Density and volume per atom of crystals of three elements

The density and volume per atom given below for 18 crystals of three elements were obtained from PBE+D3(BJ) calculations performed with VASP. We note that the mean atomic mass follows from the composition and was not computed.

| crystal | density (g/cm³) | mean atomic mass (u) | volume per atom (Å³) |
|---|---|---|---|
| Ta4S4Br (P-3m1) | 9.3 | 104 | 18.53 |
| PtSeS (P3m1) | 9.2 | 102 | 18.42 |
| WSO (R3m) | 9.1 | 77 | 14.15 |
| Mn3AgN (Pm-3m) | 7.7 | 57 | 12.35 |
| ZrSiTe (P4/nmm) | 6.6 | 82 | 20.74 |
| Zr4HSe8 (P-3m1) | 5.9 | 77 | 21.78 |
| CdGeAs2 (I-42d) | 5.5 | 84 | 25.29 |
| TiZnO3 (R-3) | 5.1 | 32 | 10.43 |
| ZrSiS (P4/nmm) | 5.1 | 50 | 16.55 |
| CsPbBr3 (cubic perovskite) | 4.6 | 116 | 41.73 |
| Li2SnF3 (P3m1) | 4.5 | 32 | 11.61 |
| ZnGe2P6 (R-3m) | 4.1 | 44 | 17.82 |
| Li3TeH (Pm-3m) | 3.7 | 30 | 13.48 |
| SrAlSi (P-6m2) | 3.3 | 48 | 24.03 |
| Li3BrO (Pm-3m) | 3.3 | 23 | 11.82 |
| PCS4 (P4/mmm) | 3.0 | 29 | 15.59 |
| BPO4 (I-4) | 2.8 | 18 | 10.55 |
| NaCN (Imm2) | 1.7 | 16 | 15.76 |

As a rule, though not in every case, the volume per atom is larger for crystals whose mean atomic mass is higher. The trend does not hold for TiZnO3 and NaCN. The mean atomic mass is higher for TiZnO3 (32 u) than for NaCN (16 u), but the volume per atom of TiZnO3, 10.43 Å³, is smaller than the 15.76 Å³ of NaCN. Another such case involves PtSeS and SrAlSi. Here PtSeS has the higher mean atomic mass (102 u versus 48 u), whereas its volume per atom (18.42 Å³) is smaller than that of SrAlSi (24.03 Å³). Taking the 4 entries that contain oxygen separately, we obtain a mean volume per atom of 11.74 Å³, against 19.55 Å³ for the rest of the table. Across the table, the volume per atom is largest for CsPbBr3 (41.73 Å³) and smallest for TiZnO3 (10.43 Å³).